Computed mean nearest-neighbour distance and density of crystals of space group R3m

Values of mean nearest-neighbour distance and density were calculated for 14 crystals of space group R3m using PBEsol in VASP and are tabulated here. No calculation is needed for the mean atomic mass, which is fixed by the formula.

| crystal | mean atomic mass (u) | mean nearest-neighbour distance (Å) | density (g/cm³) |
|---|---|---|---|
| Si9C | 26.5 | 2.21 | 2.4 |
| Si11GeC2 | 29.0 | 2.16 | 2.8 |
| Al5In2Sb2As5 | 70.2 | 2.53 | 4.5 |
| CsRbSI3Br3 | 96.8 | 2.86 | 4.5 |
| GaIn3AsP3 | 72.8 | 2.49 | 4.9 |
| Ga5SbAs2P2 | 68.2 | 2.42 | 5.0 |
| NaGdSeS | 72.8 | 2.83 | 5.0 |
| MnZnTe2 | 93.9 | 2.65 | 5.3 |
| GaInAs2 | 83.6 | 2.50 | 5.5 |
| YInSeO | 74.7 | 2.52 | 5.5 |
| Ge3Sn2Te2Se3 | 94.7 | 2.82 | 6.2 |
| Zn2CdHgTe4 | 119.3 | 2.69 | 6.4 |
| Mg2Hg6Te6SeS | 133.0 | 2.67 | 6.9 |
| BiSb3 | 143.6 | 2.97 | 7.7 |

- At 2.97 Å, the mean nearest-neighbour distance of BiSb3 is the largest in the set. The mean nearest-neighbour distance of Si11GeC2, 2.16 Å, is the smallest.
- Crystals with a higher mean atomic mass tend to have a larger mean nearest-neighbour distance as well, though not without exception.
- Compare MnZnTe2 and NaGdSeS: the mean atomic mass is 93.9 u for MnZnTe2 and 72.8 u for NaGdSeS, so MnZnTe2 has the higher mean atomic mass. Its mean nearest-neighbour distance is nevertheless smaller, at 2.65 Å against 2.83 Å.